The table below gives the calculated outward shift of the neighbours, maximum shift of a host atom and gap between filled and empty levels of 10 point defects in crystals that contain gallium, obtained with r2SCAN in the unnamed plane-wave code.

```
crystal      crystal structure                                              defect  mean outward shift of neighbours (Å)  max. shift of a host atom (Å)  gap between filled and empty levels (eV)
ZnAl3GaCdO8                R3m                        Al vacancy, cell of 27 atoms                                  0.19                          0.264                                     0.000
ZnGaAgSe3                   Cm                 Se-on-Ag antisite, cell of 36 atoms                                  0.16                          0.445                                     0.000
Al2Ga3InN6                  Cm    N-on-Al antisite (site 1 of 2), cell of 36 atoms                                  0.12                          0.318                                     1.193
Al5GaAs2P4                P3m1  Al-on-As antisite (next to 4 Al), cell of 36 atoms                                  0.09                          0.197                                     0.000
ScGa3C3               P6_3/mmc          Ga vacancy (4-fold site), cell of 55 atoms                                  0.08                          0.318                                     0.000
Ga3AlAs4                 P-43m                 Ga-on-Al antisite, cell of 64 atoms                                  0.00                          0.002                                     1.259
GaInAsP                   Pmm2          P vacancy (next to 4 Ga), cell of 23 atoms                                 −0.08                          0.948                                     0.000
GaInO3                     R32                 Ga-on-In antisite, cell of 40 atoms                                 −0.12                          0.177                                     2.290
Ga2CdSe4                   I-4                        Se vacancy, cell of 34 atoms                                 −0.16                          0.644                                     2.011
GaInS2                       –   S vacancy (next to 3 In), sheet, cell of 35 atoms                                 −0.25                          0.288                                     1.485
```

The largest outward shift of the neighbours belongs to the Al vacancy in ZnAl3GaCdO8 (0.19 Å), the smallest outward shift of the neighbours to the S vacancy in GaInS2 (−0.25 Å). Crystals with a larger outward shift of the neighbours tend to have a smaller gap between filled and empty levels. The tendency does not hold for the N-on-Al antisite in Al2Ga3InN6 against the P vacancy in GaInAsP: the outward shift of the neighbours is larger for the N-on-Al antisite in Al2Ga3InN6 (0.12 Å against −0.08 Å), whereas its gap between filled and empty levels is larger (1.193 eV against 0.000 eV). The tendency also fails for the Ga-on-In antisite in GaInO3 and the S vacancy in GaInS2, where the Ga-on-In antisite in GaInO3 has the larger outward shift of the neighbours, at −0.12 Å against −0.25 Å, while its gap between filled and empty levels of 2.290 eV is larger than the 1.485 eV of the S vacancy in GaInS2. Of the crystals listed, 4 contain aluminium. Their mean outward shift of the neighbours is 0.10 Å, compared with −0.06 Å for the rest.